For 7 films that contain platinum, density of states near the Fermi level and work function were computed at the PBE level using GPAW and are summarized in the table. Input structures were relaxed with PBEsol in a separate step.

| crystal | crystal structure | film | DOS within 0.2 eV of the Fermi level (states/eV per atom) | work function (eV) |
|---|---|---|---|---|
| CoCuPt(11-20) | P3m1 | 4.0 Å | 1.24 | 4.797 |
| NiPtSiGe(110) | P4mm | 9.4 Å | 0.24 | 4.674 |
| NiPtGe2(010) | P2_1/m | 7.2 Å | 0.52 | 4.645 |
| Al3CuPt(11-20) | P3m1 | 4.2 Å | 0.38 | 4.638 |
| CuPtSn2(010) | Pnnm | 7.0 Å | 0.49 | 4.103 |
| LiMg2Pt(110) | Heusler | 11.3 Å | 0.39 | 3.824 |
| BaPtSi3(100) | I4mm | 8.8 Å | 0.42 | 3.670 |

Work function and density of states near the Fermi level show no systematic correlation here. CoCuPt(11-20) has the largest work function in the table (4.797 eV), and BaPtSi3(100) has the smallest work function (3.670 eV).